The table below lists the Fermi velocities of 8 crystals of the WC type, as calculated with revPBE in FLEUR. These calculations start from structures that had already been relaxed with PBE. It should be kept in mind that the mean atomic mass is determined by the formula, not by the calculations.

```
crystal  mean atomic mass (u)  mean Fermi velocity (×10⁵ m/s)
AlCu                    45.26                            8.23
WP                     107.41                            6.60
MoP                     63.46                            6.00
MoC                     53.98                            5.53
TaP                    105.96                            4.02
NbP                     61.94                            2.94
ZrTe                   109.41                            2.74
VN                      32.47                            2.43
```

Comparing the Fermi velocity with the mean atomic mass across the table reveals no consistent pattern. At the extremes of the table are AlCu, whose Fermi velocity of 8.23 ×10⁵ m/s is the highest Fermi velocity listed, and VN, whose Fermi velocity of 2.43 ×10⁵ m/s is the lowest Fermi velocity.